**Crystals of space group Imm2 and their mean nearest-neighbour distance and density**

For this table we took 7 crystals of space group Imm2 and ran PET-OMat-S calculations in UPET to get their mean nearest-neighbour distance and density. Mean atomic mass was taken straight from the formula rather than from the calculations.

```
crystal    mean nearest-neighbour distance (Å)  mean atomic mass (u)  density (g/cm³)
NaLiC2                                   1.822                  13.5             1.43
Si3Ge3N8                                 1.868                  29.6             5.29
AlIn2P3                                  2.445                  58.3             3.97
Co4NiRh2                                 2.463                  71.5             9.96
MnCoRu2                                  2.480                  79.0            10.21
ReMoTe2S2                                2.507                 100.2             7.50
Ru3Mo                                    2.677                  99.8            11.64
```

The largest mean nearest-neighbour distance in the table belonged to Ru3Mo (2.677 Å), and the smallest mean nearest-neighbour distance belonged to NaLiC2 (1.822 Å). There was a rough trend: a larger mean nearest-neighbour distance tended to come with a higher mean atomic mass. Take Ru3Mo and ReMoTe2S2. Ru3Mo had a larger mean nearest-neighbour distance (2.677 Å vs. 2.507 Å) but a lower mean atomic mass (99.8 u vs. 100.2 u), which went against the trend.